# The outward shift of the neighbours, defect formation energy and maximum shift of a host atom of point defects in crystals that contain yttrium

This table lists the outward shift of the neighbours, defect formation energy and maximum shift of a host atom of 8 point defects in crystals that contain yttrium. All values were calculated with SevenNet-0 in SevenNet 0.13.0.

```
crystal  crystal structure                                             defect  mean outward shift of neighbours (Å)  defect formation energy (eV)  max. shift of a host atom (Å)
YScN2                 C2/m   Sc-on-Y antisite (site 2 of 2), cell of 24 atoms                                −0.059                         −0.44                            0.1
YPt2Si2             P4/nmm  Si-on-Pt antisite (4-fold site), cell of 30 atoms                                 0.012                          1.52                            0.0
Y3SiF5               P-62m                        Y vacancy, cell of 26 atoms                                 0.886                          2.49                            1.7
YB6                  Pm-3m                        Y vacancy, cell of 27 atoms                                −0.005                          2.61                            0.0
YNi5                P6/mmm   Y-on-Ni antisite (6-fold site), cell of 36 atoms                                 0.142                          3.26                            0.2
YN             zinc blende                        Y vacancy, cell of 31 atoms                                 0.420                          7.76                            0.4
YAlO3                 Imma          O vacancy (5-fold site), cell of 39 atoms                                −0.058                          8.12                            0.1
Lu2YF9               P-3m1                       Lu vacancy, cell of 35 atoms                                 0.091                         17.30                            1.6
```

There is a trend here. As the outward shift of the neighbours goes up, the maximum shift of a host atom tends to go up too. Expect some exceptions. The trend does not hold for every pair. Compare the Si-on-Pt antisite in YPt2Si2 with the Sc-on-Y antisite in YScN2. The outward shift of the neighbours of the Si-on-Pt antisite in YPt2Si2 is 0.012 Å, that of the Sc-on-Y antisite in YScN2 is −0.059 Å. But the maximum shift of a host atom of the Si-on-Pt antisite in YPt2Si2 is smaller, at 0.0 Å against 0.1 Å.

The defects are neutral. Their energies are for atoms exchanged with the pure elements.